Computed surface energy and mean nearest-neighbour distance, films that contain titanium

This table holds surface energy and mean nearest-neighbour distance of 8 films that contain titanium, all worked out by calculation in the unnamed code with r2SCAN.

\begin{tabular}{lrrrr}
\hline
crystal & crystal structure & film & surface energy (J/m²) & mean nearest-neighbour distance (Å) \\
\hline
TiAl4Co(010) & Amm2 & 9.8 Å & 1.714 & 2.515 \\
TiAlCoRu(110) & F-43m & 8.3 Å & 2.751 & 2.476 \\
TiSi(110) & Pnma & 6.3 Å & 1.930 & 2.429 \\
ZrTiC2(11-20) & R-3m & 8.0 Å & 3.485 & 2.151 \\
Hf2Ti2C3N(11-20) & R-3m & 7.9 Å & 3.389 & 2.124 \\
HfTiNbN3(11-20) & P3m1 & 9.3 Å & 2.544 & 2.072 \\
Hf2TiN3(100) & P2\_1/m & 5.4 Å & 2.700 & 2.010 \\
ThZrTiO6(010) & Cm & 7.8 Å & 1.041 & 1.954 \\
\hline
\end{tabular}

At the top of the range in mean nearest-neighbour distance stands TiAl4Co(010), with 2.515 Å. At the bottom stands ThZrTiO6(010), with 1.954 Å. In this set, the mean nearest-neighbour distance does not follow the surface energy in any clear way.